**Summary: formation energy, volume per atom and density of states near the Fermi level of crystals of two elements**

I calculated the formation energy, volume per atom and density of states near the Fermi level of 9 crystals of two elements with r2SCAN+D4, using VASP, and the values are collected below.

| crystal | structure | formation energy (eV/atom) | volume per atom (Å³) | DOS within 0.2 eV of the Fermi level (states/eV per atom) |
|---|---|---|---|---|
| InSe | zinc blende | -0.326 | 34.155 | 0.6 |
| Bi3Se4 | R-3m | -0.349 | 29.307 | 0.4 |
| InSe | NiAs type | -0.521 | 25.054 | 0.3 |
| BiS2 | P6_3/mmc | 0.003 | 24.201 | 0.9 |
| LuSe | rock salt | -1.841 | 21.688 | 0.4 |
| Zn2Si | antifluorite | 0.109 | 16.393 | 0.2 |
| Al3Cu | Cu3Au type | -0.028 | 14.478 | 0.3 |
| Al3Cu | P4/mmm | -0.092 | 14.404 | 0.3 |
| InN | WC type | 0.383 | 13.021 | 0.1 |

BiS2 has the highest density of states near the Fermi level in the table (0.9 states/eV per atom), and InN has the lowest density of states near the Fermi level (0.1 states/eV per atom). Crystals with a larger volume per atom mostly have a higher density of states near the Fermi level as well. This does not hold for Bi3Se4 and BiS2. With 29.307 Å³ against 24.201 Å³, Bi3Se4 has the larger volume per atom, yet its density of states near the Fermi level is lower: 0.4 states/eV per atom against 0.9 states/eV per atom.